### Results for crystals with the Heusler structure: volume per atom and entropy at 298 K

Below are the volume per atom and entropy at 298 K of 14 crystals with the Heusler structure. None of these values is measured: each was calculated with PBEsol, using VASP.

| crystal | volume per atom (Å³) | entropy at 298 K (J/(K·mol of atoms)) |
|---|---|---|
| Y2TlAg | 24.670 | 49.1 |
| Y2ZnCu | 20.968 | 43.3 |
| Sc2ZnCd | 19.674 | 38.3 |
| HfInAg2 | 18.503 | 44.7 |
| MgScAu2 | 18.005 | 41.4 |
| ZrZnAg2 | 17.198 | 42.0 |
| TiAlAu2 | 16.187 | 43.6 |
| ZrAlCu2 | 14.718 | 33.3 |
| HfAlCu2 | 14.425 | 34.4 |
| RuWGe2 | 14.288 | 39.2 |
| ZrAlNi2 | 13.889 | 32.9 |
| Al2NiMo | 13.358 | 28.0 |
| TiAlCu2 | 13.233 | 30.3 |
| LiAlCu2 | 12.319 | 28.0 |

- The series TiAlCu2 30.3 J/(K·mol of atoms), ZrAlCu2 33.3 J/(K·mol of atoms), HfAlCu2 34.4 J/(K·mol of atoms) differs in one element only, taken successively down its group. Along it, the entropy at 298 K rises each time.
- On the whole, the entropy at 298 K is higher where the volume per atom is larger.
- The trend does not hold everywhere. Compare Sc2ZnCd and TiAlAu2, with a volume per atom of 19.674 Å³ and 16.187 Å³ respectively. Although Sc2ZnCd has the larger volume per atom, its entropy at 298 K of 38.3 J/(K·mol of atoms) is lower than the 43.6 J/(K·mol of atoms) found for TiAlAu2.
- Of the crystals in the table, 7 contain aluminium. Their mean entropy at 298 K is 32.9 J/(K·mol of atoms), whereas that of the rest is 42.6 J/(K·mol of atoms).